This memo covers 12 films that contain boron. For each one the table gives the density of states near the Fermi level and mean nearest-neighbour distance, calculated with PBEsol in the unnamed plane-wave code.

```json
[
  {"crystal": "AlGa2BN4(110)", "crystal structure": "–", "film": "8 Å, B at the surface", "DOS within 0.2 eV of the Fermi level (states/eV per atom)": 0.11, "mean nearest-neighbour distance (Å)": 1.8667},
  {"crystal": "Hf5Ti2B14(10-11)", "crystal structure": "–", "film": "15 Å, Ti at the surface", "DOS within 0.2 eV of the Fermi level (states/eV per atom)": 0.20, "mean nearest-neighbour distance (Å)": 1.9994},
  {"crystal": "Zr2HfB6(10-11)", "crystal structure": "–", "film": "13 Å, Hf at the surface", "DOS within 0.2 eV of the Fermi level (states/eV per atom)": 0.21, "mean nearest-neighbour distance (Å)": 2.0224},
  {"crystal": "MoB4(110)", "crystal structure": "Immm", "film": "7.6 Å", "DOS within 0.2 eV of the Fermi level (states/eV per atom)": 0.26, "mean nearest-neighbour distance (Å)": 1.8229},
  {"crystal": "NiB(001)", "crystal structure": "Cmcm", "film": "8.9 Å", "DOS within 0.2 eV of the Fermi level (states/eV per atom)": 0.29, "mean nearest-neighbour distance (Å)": 1.9264},
  {"crystal": "Ti2BC(100)", "crystal structure": "–", "film": "9 Å, Ti at the surface", "DOS within 0.2 eV of the Fermi level (states/eV per atom)": 0.35, "mean nearest-neighbour distance (Å)": 2.0004},
  {"crystal": "AlB2PN2(100)", "crystal structure": "Imm2", "film": "3.8 Å", "DOS within 0.2 eV of the Fermi level (states/eV per atom)": 0.38, "mean nearest-neighbour distance (Å)": 1.5279},
  {"crystal": "WB3(10-10)", "crystal structure": "R-3m", "film": "6.0 Å", "DOS within 0.2 eV of the Fermi level (states/eV per atom)": 0.38, "mean nearest-neighbour distance (Å)": 1.8028},
  {"crystal": "Sc2Hf3B10(11-20)", "crystal structure": "–", "film": "8 Å, Sc at the surface", "DOS within 0.2 eV of the Fermi level (states/eV per atom)": 0.38, "mean nearest-neighbour distance (Å)": 1.9700},
  {"crystal": "MnFeB2(100)", "crystal structure": "–", "film": "7 Å, Fe at the surface", "DOS within 0.2 eV of the Fermi level (states/eV per atom)": 0.50, "mean nearest-neighbour distance (Å)": 1.9235},
  {"crystal": "Fe2MoB4(001)", "crystal structure": "–", "film": "12 Å, Fe at the surface", "DOS within 0.2 eV of the Fermi level (states/eV per atom)": 0.51, "mean nearest-neighbour distance (Å)": 1.9334},
  {"crystal": "HfTiB2(100)", "crystal structure": "Pmn2_1", "film": "6.2 Å", "DOS within 0.2 eV of the Fermi level (states/eV per atom)": 0.62, "mean nearest-neighbour distance (Å)": 2.0447}
]
```

The mean nearest-neighbour distance ranges from 1.5279 Å for AlB2PN2(100) to 2.0447 Å for HfTiB2(100). Knowing the density of states near the Fermi level of a crystal in this set tells me little about its mean nearest-neighbour distance.